# Table of volume per atom and density for crystals of two elements

This table collects calculated volume per atom and density for 8 crystals of two elements. All values come from PBE calculations carried out in VASP 6.6.1.

| crystal | volume per atom (Å³) | density (g/cm³) |
|---|---|---|
| HfH8 (F-43m) | 5.34 | 6.4 |
| Be8H (P-42m) | 7.68 | 1.8 |
| BeP (P3_2) | 13.96 | 2.4 |
| LiZn3 (Fm-3m) | 14.35 | 5.9 |
| Zr3W (P6/mmm) | 26.83 | 7.1 |
| Hg2O (Cmcm) | 27.72 | 8.3 |
| Ca3Ge (P4/mmm) | 32.85 | 2.4 |
| RbCu (WC type) | 43.90 | 2.8 |

- The values give no sign of a systematic link between the density and the volume per atom.
- Density may be obtained as the ratio of mean atomic mass to volume per atom. With the former in u and the latter in Å³, the ratio times 1.6605 gives g/cm³.
- No crystal in the table exceeds the volume per atom of RbCu, which is 43.90 Å³, and none falls below that of HfH8, which is 5.34 Å³.